# Density of states near the Fermi level and distance to the site's neighbours of nitrogen-doped crystals

Listed here are 15 nitrogen-doped crystals together with their density of states near the Fermi level and distance to the site's neighbours, each obtained from an r2SCAN calculation in the unnamed plane-wave code.

<table>
<tr><th>crystal</th><th>crystal structure</th><th>defect</th><th>DOS within 0.4 eV of the Fermi level (states/eV per atom)</th><th>mean distance to neighbours (Å)</th></tr>
<tr><td>TaNbC2</td><td>R-3m</td><td>N-doped, cell of 28 atoms</td><td>0.32</td><td>2.2958</td></tr>
<tr><td>Ta6AlSiC4</td><td>P-6m2</td><td>N-doped, cell of 48 atoms</td><td>0.32</td><td>2.2318</td></tr>
<tr><td>ZrH2</td><td>I4/mmm</td><td>N-doped, cell of 48 atoms</td><td>0.28</td><td>2.1725</td></tr>
<tr><td>Y2BiO2</td><td>I4/mmm</td><td>N-doped, −0.75% biaxial strain in the (001) plane, cell of 25 atoms</td><td>0.13</td><td>2.1634</td></tr>
<tr><td>Ni2B</td><td>I4/mcm</td><td>N-doped, cell of 24 atoms</td><td>0.63</td><td>2.1533</td></tr>
<tr><td>Si4Ge3C</td><td>Cm</td><td>N-doped, cell of 32 atoms</td><td>0.12</td><td>2.1456</td></tr>
<tr><td>Ta3B4</td><td>Immm</td><td>N-doped, cell of 35 atoms</td><td>0.26</td><td>2.0572</td></tr>
<tr><td>Ir3S8</td><td>R-3</td><td>N-doped, cell of 33 atoms</td><td>0.21</td><td>2.0460</td></tr>
<tr><td>RuO2</td><td>Pa-3</td><td>N-doped, cell of 48 atoms</td><td>0.54</td><td>1.9203</td></tr>
<tr><td>Cu2GeS3</td><td>Imm2</td><td>N-doped, cell of 30 atoms</td><td>0.19</td><td>1.9015</td></tr>
<tr><td>Si2GeSnC2</td><td>P3m1</td><td>N-doped, cell of 36 atoms</td><td>0.16</td><td>1.8141</td></tr>
<tr><td>OsO3</td><td>ReO3 type</td><td>N-doped, cell of 32 atoms</td><td>0.34</td><td>1.8096</td></tr>
<tr><td>CsOs2O6</td><td>Fd-3m</td><td>N-doped, cell of 36 atoms</td><td>0.51</td><td>1.7792</td></tr>
<tr><td>YB6</td><td>Pm-3m</td><td>N-doped, cell of 56 atoms</td><td>0.13</td><td>1.6645</td></tr>
<tr><td>Ni3O8</td><td>R-3</td><td>N-doped, cell of 33 atoms</td><td>0.25</td><td>1.3580</td></tr>
</table>

The distance to the site's neighbours ranges from 1.3580 Å for N-doped Ni3O8 to 2.2958 Å for N-doped TaNbC2. For the crystals listed, the density of states near the Fermi level and the distance to the site's neighbours appear to be unrelated in any clear way. Averaged over the 3 crystals that contain tantalum, the distance to the site's neighbours is 2.1949 Å, compared with 1.9107 Å for the rest.